Calculated data: minimum direct gaps of 9 crystals of space group P4mm that contain oxygen. Method: LDA. Program: FLEUR MaX-R8.1. Before these calculations, all structures had been relaxed with rVV10. The mean atomic mass is given for reference. It follows directly from the formula.

| crystal | mean atomic mass (u) | minimum direct gap (eV) |
|---|---|---|
| GeSnO2 | 55.8 | 2.08 |
| CdSnO2 | 65.8 | 1.23 |
| BaSnO2 | 72.0 | 1.34 |
| SnPbO2 | 89.5 | 1.86 |
| ZnSnO2 | 54.0 | 1.85 |
| SrSnO2 | 59.6 | 1.48 |
| PbTiO3 | 60.6 | 2.59 |
| SnPbO3 | 74.8 | 1.49 |
| CaSnO2 | 47.7 | 1.79 |

In this table, mean atomic mass and minimum direct gap show no clear relation.